## Memo on density and Young's modulus of crystals of space group P-43m

I ran PET-OMat-S calculations in UPET for 10 crystals of space group P-43m and collected their density and Young's modulus in the table below.

\begin{tabular}{lrr}
\hline
crystal & density (g/cm³) & Young's modulus (GPa) \\
\hline
Be4SeS3 & 2.9 & 150.8 \\
Si3C5 & 3.2 & 472.8 \\
Sc3AlN4 & 3.3 & 144.5 \\
Si3Ge4Sn & 4.3 & 106.6 \\
ZnCd3S4 & 4.5 & 57.0 \\
SiSn3C4 & 6.1 & 243.7 \\
Cu4SnN4 & 6.5 & 138.0 \\
Hg4TeS3 & 7.3 & 39.7 \\
Co4OsN4 & 8.7 & 205.4 \\
Ti4PdPt3Ge4 & 9.1 & 148.9 \\
\hline
\end{tabular}

Density and Young's modulus do not appear to be related in any obvious way here. I find the highest density for Ti4PdPt3Ge4, 9.1 g/cm³, and the lowest density for Be4SeS3, 2.9 g/cm³.